## Calculated electron affinity, ionisation energy, surface energy and minimum direct gap of films that contain sodium

This table covers 11 films that contain sodium. Their electron affinity, ionisation energy, surface energy and minimum direct gap were obtained from calculations with PBE in CP2K.

| crystal | crystal structure | film | electron affinity (eV) | ionisation energy (eV) | surface energy (J/m²) | minimum direct gap (eV) |
|---|---|---|---|---|---|---|
| NaCaLaI6(11-20) | P312 | 4.0 Å | 3.3 | 6.017 | 0.17 | 2.7 |
| NaAgBrCl(11-20) | R3m | 8.3 Å | 3.3 | 5.725 | 0.25 | 2.4 |
| Na2ZnGeO4(010) | C2/m | 4.5 Å | 3.3 | 4.075 | 0.96 | 0.8 |
| NaSrP(10-10) | P-62m | 20.0 Å | 2.0 | 2.631 | 0.68 | 0.6 |
| NaLiCl2O8(010) | Amm2 | 3.4 Å | 2.1 | 7.362 | 0.13 | 5.2 |
| NaTaO3(001) | Pnma | 5.5 Å | 2.6 | 5.989 | 0.95 | 3.5 |
| NaLaO2(001) | I4_1/amd | 11.4 Å | 1.0 | 3.296 | 0.49 | 2.3 |
| Na2TaNbO6(11-20) | R-3 | 11.1 Å | 3.6 | 6.444 | 0.85 | 2.9 |
| Na3P(0001) | P6_3/mmc | 17.7 Å | 2.2 | 2.629 | 0.36 | 0.5 |
| KNa2AuO2(001) | Pnnm | 5.9 Å | 2.3 | 3.162 | 0.64 | 0.9 |
| K2NaCl3(11-20) | P-3m1 | 8.6 Å | 1.6 | 5.887 | 0.26 | 4.3 |

In most pairs of crystals, the one whose ionisation energy is higher also has the larger minimum direct gap. One departure from the trend concerns NaCaLaI6(11-20) and K2NaCl3(11-20). The ionisation energy is 6.017 eV for NaCaLaI6(11-20) and 5.887 eV for K2NaCl3(11-20), while the minimum direct gap is 2.7 eV and 4.3 eV respectively, so the minimum direct gap of NaCaLaI6(11-20) is smaller. The 3 crystals that contain chlorine have a mean minimum direct gap of 4.0 eV. For the others, the mean is 1.8 eV. The minimum direct gap is largest for NaLiCl2O8(010), with 5.2 eV, and smallest for Na3P(0001), with 0.5 eV.